**Results for crystals of space group C2/m: minimum direct gaps**

With VASP, the minimum direct gaps were computed at the MS2 level for 12 crystals of space group C2/m, which are collected in the following table. Prior to these calculations, all structures were relaxed with PBE. The mean atomic mass listed in the table follows from the formula of each crystal rather than from the computed results.

```
crystal    mean atomic mass (u)  minimum direct gap (eV)
Sn3Pb4Te7                   148                    0.336
Hf3TiO8                      59                    2.785
Si2Sn                        58                    1.005
ZnSnO3                       46                    1.710
GeSn3O8                      46                    0.916
Si2Ge                        43                    1.490
ZrO2                         41                    4.882
TaNbAl2O8                    38                    1.765
TiGe3O8                      33                    2.351
TiO2                         27                    3.299
TiSi3O8                      22                    2.188
Al2O3                        20                    5.121
```

The largest minimum direct gap in the table is found for Al2O3 (5.121 eV), the smallest for Sn3Pb4Te7 (0.336 eV). For most crystals in the table, a higher mean atomic mass is accompanied by a smaller minimum direct gap. Against this tendency, the minimum direct gap of Hf3TiO8 (2.785 eV) is larger than that of Si2Ge (1.490 eV), even though the mean atomic mass of Hf3TiO8 (59 u) is higher than that of Si2Ge (43 u). The 4 crystals that contain tin have a mean minimum direct gap of 0.992 eV, the remaining ones a mean of 2.985 eV.